## The maximum atomic spin moment and work function of selected films with (001) faces that contain cobalt, as calculated

The table below collects the maximum atomic spin moment and work function for 9 films with (001) faces that contain cobalt. Every value comes from a PBEsol calculation carried out in GPAW.

| crystal | crystal structure | film | max. spin moment of an atom (μB) | work function (eV) |
|---|---|---|---|---|
| MnFeCoO3(001) | – | 13 Å, Mn at the surface | 4.1 | 3.41 |
| AlCo(001) | P2_13 | 9.1 Å | 0.9 | 4.59 |
| AlCoCu3(001) | – | 10 Å, Co at the surface | 1.2 | 4.64 |
| Al2CoRu2(001) | – | 14 Å, Co at the surface | 1.8 | 4.67 |
| MnCo(001) | – | 8 Å, Mn at the surface | 2.3 | 4.90 |
| CoNi2H3(001) | – | 11 Å, Co at the surface | 1.3 | 4.94 |
| CoRh(001) | P2/m | 12.6 Å | 1.8 | 5.12 |
| CoRu(001) | – | 8 Å, Ru at the surface | 1.7 | 5.44 |
| Sr3Co2O5(001) | – | 13 Å, Co at the surface | 2.4 | 5.57 |

Among the crystals listed, the largest maximum atomic spin moment belongs to MnFeCoO3(001) (4.1 μB) and the smallest maximum atomic spin moment to AlCo(001) (0.9 μB). There is no evident connection between the maximum atomic spin moment and the work function of the crystals listed here.